**Films with (111) faces: surface energy and mean nearest-neighbour distance**

The table below lists the surface energy and mean nearest-neighbour distance of 17 films with (111) faces, all calculated with MEAM in LAMMPS.

| crystal | crystal structure | film | surface energy (J/m²) | mean nearest-neighbour distance (Å) |
|---|---|---|---|---|
| Ag(111) | fcc | 4.8 Å | 0.824 | 2.7972 |
| Cu(111) | fcc | 16.5 Å | 1.169 | 2.5323 |
| Cu3Pd(111) | Cu3Au type | 6.4 Å | 1.300 | 2.5223 |
| Pd(111) | fcc | 6.8 Å | 1.434 | 2.7375 |
| MnNi3(111) | Cu3Au type | 4.0 Å | 1.561 | 2.4661 |
| AlNi3(111) | Cu3Au type | 6.1 Å | 1.654 | 2.4855 |
| Pt(111) | fcc | 20.5 Å | 1.708 | 2.7698 |
| FePd3(111) | Cu3Au type | 6.6 Å | 1.778 | 2.6981 |
| CoPt3(111) | Cu3Au type | 11.1 Å | 1.856 | 2.6768 |
| Fe3Ni(111) | Cu3Au type | 4.1 Å | 1.983 | 2.4761 |
| Ti(111) | fcc | 4.7 Å | 2.050 | 2.9225 |
| TiPt3(111) | Cu3Au type | 11.3 Å | 2.221 | 2.7753 |
| Fe3Pt(111) | Cu3Au type | 4.2 Å | 2.306 | 2.5336 |
| Ti2Ni(111) | antifluorite | 16.9 Å | 2.429 | 2.4309 |
| Fe(111) | bcc | 9.8 Å | 2.567 | 2.4185 |
| Ir(111) | fcc | 6.6 Å | 2.837 | 2.7153 |
| Mo(111) | bcc | 4.5 Å | 3.143 | 2.6953 |

Of all the entries, Ag(111) has the lowest surface energy (0.824 J/m²), while Mo(111) has the highest (3.143 J/m²). Sorting by surface energy doesn't put the mean nearest-neighbour distance values in any recognisable order for this table.